### Computed gap between filled and empty levels, distance to the site's neighbours and maximum atomic spin moment of point defects in crystals that contain silicon

The following table collects the calculated gap between filled and empty levels, distance to the site's neighbours and maximum atomic spin moment of 7 point defects in crystals that contain silicon. The calculations were carried out in VASP at the PBE level.

| crystal | crystal structure | defect | gap between filled and empty levels (eV) | mean distance to neighbours (Å) | max. spin moment of an atom (μB) |
|---|---|---|---|---|---|
| ZrHfSi2O8 | I-4m2 | 16.7% B | 0.2 | 1.498 | 0.178 |
| TiSiO4 | C2 | 4.17% N, +0.5% biaxial strain in the (110) plane | 0.5 | 1.796 | 0.528 |
| SiGe5N8 | I-4 | 10% Ga | 0.0 | 1.907 | 0.070 |
| SiO2 | C2 | 12.5% Ag | 0.1 | 1.981 | 0.161 |
| MgSiO3 | R32 | Ga-doped, cell of 40 atoms | 0.0 | 2.011 | 0.116 |
| TiSiC2 | P3m1 | Ta-doped, cell of 32 atoms | 0.0 | 2.042 | 0.116 |
| SnSiO4 | Cmmm | 6.25% N, +3% biaxial strain in the (010) plane | 1.0 | 2.079 | 0.583 |

A larger gap between filled and empty levels goes, as a rule, with a larger maximum atomic spin moment.